### Refractive indices at 589 nm with excitons of crystals that contain hafnium

Calculations with G0W0+BSE in VASP provide the refractive indices at 589 nm with excitons of 14 crystals that contain hafnium, which are given in the table below. The crystal structures had been relaxed with r2SCAN before these calculations. The mean atomic mass follows from the formula and is therefore not a calculated result.

```
crystal    structure  refractive index at 589 nm, with excitons  mean atomic mass (u)
ZrHf3O8         Amm2                                      2.219                 62.89
Ba2ZrHfO6      Fm-3m                                      2.195                 64.04
BaCaHf2O6     P4/mmm                                      2.037                 63.04
ZrHf2TiO8       C2/m                                      2.175                 52.01
Ba2HfTiO6      Fm-3m                                      2.283                 59.70
HfSn3O8        I-42m                                      2.223                 55.22
HfO2          P2_1/c                                      2.204                 70.16
Ca3ZrHfO7       I4mm                                      1.970                 41.83
Hf3GeO8         Pmmm                                      2.097                 61.34
HfZnGa2N4      I-42m                                      2.480                 54.92
HfO2            Pnma                                      2.354                 70.16
Ba2HfTiO6       P4mm                                      2.179                 59.70
Ba3HfSnO7       I4mm                                      2.112                 68.43
ZrHf2GeO8       C2/m                                      2.059                 54.07
```

Knowing the mean atomic mass of a crystal in this table does not allow a reliable estimate of its refractive index at 589 nm with excitons. The refractive index at 589 nm with excitons is highest for HfZnGa2N4, at 2.480, and lowest for Ca3ZrHfO7, at 1.970.